**Band gaps for a set of crystals of space group P2_1/m**

VASP calculations with rVV10 gave the band gaps of the 13 crystals of space group P2_1/m in the table. The mean atomic mass is taken from the formula, not computed.

```
crystal   mean atomic mass (u)  band gap (eV)
WMoTe4                     132           0.00
Sn2Te                      122           0.00
ZrMoTe4                    116           0.00
ReWTeS3                     99           0.00
WSnTeS3                     88           0.00
GeSnSe2                     87           0.62
ZrSe3                       82           0.16
Al2Ni                       38           0.00
CrMoO6                      30           1.36
PbH9C3Cl                    21           3.30
SnH9C3Cl                    14           4.32
GeH9C3Cl                    11           5.09
SiH9C3Cl                     8           5.62
```

Crystals with a larger band gap tend to have a lower mean atomic mass. Not every pair fits. Although the band gap of GeSnSe2 is larger than that of Al2Ni (0.62 eV, 0.00 eV), its mean atomic mass, 87 u, is higher than the 38 u of Al2Ni. Averaged over the 4 crystals that contain carbon, the band gap is 4.58 eV, against 0.24 eV for the rest. In the series SiH9C3Cl 5.62 eV, GeH9C3Cl 5.09 eV, SnH9C3Cl 4.32 eV, PbH9C3Cl 3.30 eV, where one element moves down its group, the band gap falls at each step.

Calculations of this kind do not show whether all of these crystals can be made. Some exist only on paper.